Overview of the calculated band gap and maximum atomic spin moment of crystals that contain sulfur

Listed below are the band gap and maximum atomic spin moment of 6 crystals that contain sulfur, as calculated with optB88-vdW in SIESTA. The geometries used here had been obtained beforehand by relaxation with PBE. No calculation is required for the mean atomic mass, which is determined by the formula.

```
crystal,structure,band gap (eV),mean atomic mass (u),max. spin moment of an atom (μB)
Co3Sn2S2,R-3m,0.000,68.3,0.33
CdCoC2S6,R-3,0.000,38.8,0.64
Cd3CoS4,Amm2,0.166,65.6,2.41
Cd3CoSe2S2,Amm2,0.187,77.3,2.42
Cd3CoSeS3,Amm2,0.181,71.4,2.43
Cd3CoSe3S,Amm2,0.182,83.1,2.44
```

A broad positive relation between mean atomic mass and band gap is seen: the crystals with a higher mean atomic mass mostly show a larger band gap. An exception to this tendency is provided by Co3Sn2S2 and Cd3CoS4: Co3Sn2S2 has the higher mean atomic mass of the two (68.3 u against 65.6 u), yet its band gap (0.000 eV) is smaller than that of Cd3CoS4 (0.166 eV). Averaged over the 3 crystals that contain selenium, the band gap is 0.183 eV. For the other crystals, the average is 0.055 eV. It should be kept in mind that such calculations do not establish whether each of these crystals can be synthesized. Some are known only as computed structures.